### Crystals of space group P4/mmm and their computed c-axis product of resistivity and mean free path, elastic constant C44, elastic constant C11 and c-axis Drude plasma energy

This table covers 14 crystals of space group P4/mmm. The columns give c-axis product of resistivity and mean free path, elastic constant C44, elastic constant C11 and c-axis Drude plasma energy, calculated with PBEsol using the unnamed code.

| crystal | c-axis product of resistivity and mean free path (×10⁻¹⁶ Ω m²) | C44 (GPa) | C11 (GPa) | c-axis Drude plasma energy (eV) |
|---|---|---|---|---|
| IrRu | 4.05 | 292.4 | 739.9 | 9.944 |
| Zn2CuAg | 8.88 | 78.5 | 140.3 | 8.618 |
| NbVMo2 | 5.99 | 63.7 | 342.9 | 8.169 |
| Zn2CuPd | 8.02 | 90.2 | 152.9 | 8.166 |
| Al2RhMo | 6.04 | 118.3 | 347.7 | 7.256 |
| TaMo2 | 7.96 | 90.6 | 446.9 | 7.090 |
| MgTiPt2 | 10.23 | 99.7 | 265.1 | 5.938 |
| AlRh2W | 14.71 | 178.4 | 508.6 | 5.210 |
| TiCuRu2 | 7.34 | 155.8 | 378.6 | 5.193 |
| CoAuSn4 | 13.05 | 18.8 | 125.0 | 5.132 |
| AgRu3 | 9.84 | 137.4 | 455.5 | 4.960 |
| Al2CuRu3 | 8.50 | 154.8 | 312.7 | 4.917 |
| Sc2GaCu | 11.32 | 69.2 | 171.6 | 4.311 |
| Ti2CuRh | 11.81 | 59.7 | 203.4 | 3.164 |

For the elastic constant C11, CoAuSn4 marks the low end of the table and IrRu the high end. Crystals with a higher elastic constant C44 mostly have a higher elastic constant C11 as well. The tendency does not hold for Al2CuRu3 and TaMo2. Al2CuRu3 has a higher elastic constant C44 (154.8 GPa vs. 90.6 GPa). Its elastic constant C11 is nonetheless lower (312.7 GPa vs. 446.9 GPa).